Copper vacancies and their maximum shift of a host atom and defect formation energy

We worked through 9 copper vacancies in MACE, computing the maximum shift of a host atom and defect formation energy of each with MACE-MPA-0, and the results went into the table below.

```
crystal	crystal structure	defect	max. shift of a host atom (Å)	defect formation energy (eV)
Cu3Ge	P-6m2	Cu vacancy (next to 12 Cu), cell of 35 atoms	0.060	1.3
NiCu	R-3m	Cu vacancy, cell of 31 atoms	0.046	1.3
NiCu3	Cmmm	Cu vacancy (next to 10 Cu and 2 Ni), cell of 31 atoms	0.037	1.1
TiCu	P4/nmm	Cu vacancy, cell of 31 atoms	0.066	1.0
MgCu2	cubic Laves	Cu vacancy, cell of 23 atoms	0.045	0.8
LaCuO2	R-3m	Cu vacancy, cell of 31 atoms	0.222	0.7
Cu6AsP	P4/mmm	Cu vacancy (next to 8 Cu and 4 P), cell of 31 atoms	0.107	0.1
InCuAu2	P4/mmm	Cu vacancy, +1% biaxial strain in the (001) plane, cell of 31 atoms	0.131	0.1
CuH	wurtzite	Cu vacancy, cell of 47 atoms	0.226	-0.2
```

The largest maximum shift of a host atom in the table belonged to the Cu vacancy in CuH (0.226 Å), and the smallest maximum shift of a host atom belonged to the Cu vacancy in NiCu3 (0.037 Å). Crystals whose defect formation energy was higher usually had a maximum shift of a host atom that was smaller, with some exceptions. The Cu vacancy in Cu3Ge and the Cu vacancy in MgCu2 were among the cases that broke the trend. With 1.3 eV, the Cu vacancy in Cu3Ge had a defect formation energy that was higher than the 0.8 eV of the Cu vacancy in MgCu2, and still its maximum shift of a host atom of 0.060 Å was larger than the 0.045 Å of the Cu vacancy in MgCu2. Each defect was neutral, and its energy counted atoms as exchanged with the pure elements.